Surface energy and mean nearest-neighbour distance, calculated with CHGNet 0.3.0 in the chgnet package, for 9 films that contain palladium. Values are below.

```
crystal,crystal structure,film,surface energy (J/m²),mean nearest-neighbour distance (Å)
HfPdSi(010),Pnma,5.8 Å,1.253,2.5282
Co2PdSi6(10-10),P-3m1,6.5 Å,1.109,2.3013
NiPdSi(10-10),P-62m,21.3 Å,1.010,2.3405
FePd(110),P4/mmm,5.7 Å,0.997,2.5965
Ti2Pd3(001),Cmcm,4.6 Å,0.940,2.5930
CoPdO2(10-10),R-3m,6.6 Å,0.909,1.9031
FePd3(111),Cu3Au type,4.4 Å,0.861,2.5458
Li2PdO2(010),Immm,7.6 Å,0.414,1.9729
MnPdTe2(10-10),P-3m1,14.3 Å,0.129,2.7876
```

The mean nearest-neighbour distance of MnPdTe2(10-10) is the largest here, 2.7876 Å. That of CoPdO2(10-10) is the smallest, 1.9031 Å. No clear link between mean nearest-neighbour distance and surface energy in this table.